This page collects 7 crystals of two elements together with their c-axis thermal expansion coefficient at 300 K, Debye temperature, Poisson's ratio and formation energy, which we calculated with PBEsol using VASP.

| crystal | c-axis thermal expansion coefficient at 300 K (×10⁻⁶/K) | elastic Debye temperature (K) | Poisson's ratio | formation energy (eV/atom) |
|---|---|---|---|---|
| GeO2 (rutile) | 3 | 730 | 0.258 | -1.7892 |
| Hf2Cd (I4/mmm) | 3 | 233 | 0.297 | -0.1087 |
| CdS (P6_3mc) | 4 | 220 | 0.370 | -0.6202 |
| WMo3 (P4/mmm) | 4 | 437 | 0.300 | -0.0055 |
| CrSi2 (P6_422) | 6 | 825 | 0.187 | -0.4698 |
| NiCu (R-3m) | 13 | 447 | 0.317 | 0.0079 |
| Ti2Sn (P6_3/mmc) | 15 | 395 | 0.280 | -0.4064 |

As a rule of thumb for this table, a higher Debye temperature goes along with a lower Poisson's ratio, though not in every case. One exception to this is NiCu, which has a higher Debye temperature than Hf2Cd (447 K against 233 K), yet its Poisson's ratio of 0.317 is higher than the 0.297 of Hf2Cd. The highest Debye temperature in the table belongs to CrSi2 (825 K), and the lowest to CdS (220 K).